Calculated density, mean nearest-neighbour distance and formation energy for crystals that contain lead

This table contains calculated values of density, mean nearest-neighbour distance and formation energy for 16 crystals that contain lead. The calculations used MACE-MPA-0 and were carried out in MACE. Mean atomic mass is listed for reference. It is determined by the formula and not by the calculations.

```
crystal       structure  density (g/cm³)  mean atomic mass (u)  mean nearest-neighbour distance (Å)  formation energy (eV/atom)
ZrTi2Pb3S9        P-3m1             5.17                 73.14                                2.505                       -0.84
SnPbP2             P2/m             5.96                 96.96                                2.443                        0.04
Si3Sn2Pb2C3         R3m             6.22                 77.21                                2.187                        0.59
Sn2Pb2TeSeS2       Pmm2             6.37                115.31                                2.905                       -0.43
Ge3PbTe4           Cmmm             6.64                116.94                                3.033                       -0.15
Ba3Ti2PbO9         Cmmm             6.71                 57.26                                2.174                       -2.73
Zn3PbSe4          Pm-3m             6.72                 89.90                                2.812                       -0.34
BaLaPbPO6         F-43m             7.24                 61.04                                2.050                       -2.46
Pb6TeSe2S3       P4/mmm             7.54                135.41                                3.050                       -0.50
Pb4Se3S           Pm-3m             7.71                137.22                                3.091                       -0.56
RbLaPb2O6        P4/mmm             7.75                 73.48                                2.313                       -1.72
Pb2TeSe              Pm             7.85                155.24                                3.148                       -0.49
BaSn2PbO6         I-42m             7.88                 67.79                                2.219                       -1.94
RuPbO4          P-42_1m             7.94                 62.04                                2.013                       -1.08
GaPb              I-4m2             8.62                138.46                                2.978                        0.15
LuNbPb2O6        P4/mmm             8.81                 77.83                                2.198                       -2.35
```

The highest formation energy in the table belongs to Si3Sn2Pb2C3 (0.59 eV/atom), the lowest to Ba3Ti2PbO9 (-2.73 eV/atom). In general, where the mean atomic mass is higher, the formation energy is higher too. Compare Pb4Se3S (mean atomic mass 137.22 u, formation energy -0.56 eV/atom) with Si3Sn2Pb2C3 (mean atomic mass 77.21 u, formation energy 0.59 eV/atom). Here the crystal with the higher mean atomic mass has the lower formation energy. The comparison of Pb2TeSe with SnPbP2 gives a further deviation. Although the mean atomic mass of Pb2TeSe is higher (155.24 u against 96.96 u), the formation energy of Pb2TeSe is lower (-0.49 eV/atom against 0.04 eV/atom). BaLaPbPO6 and RuPbO4 have nearly the same mean atomic mass (61.04 u and 62.04 u) but clearly different formation energies (-2.46 eV/atom and -1.08 eV/atom). Mean formation energy: -2.05 eV/atom for the 6 crystals that contain oxygen, -0.25 eV/atom for the remaining crystals.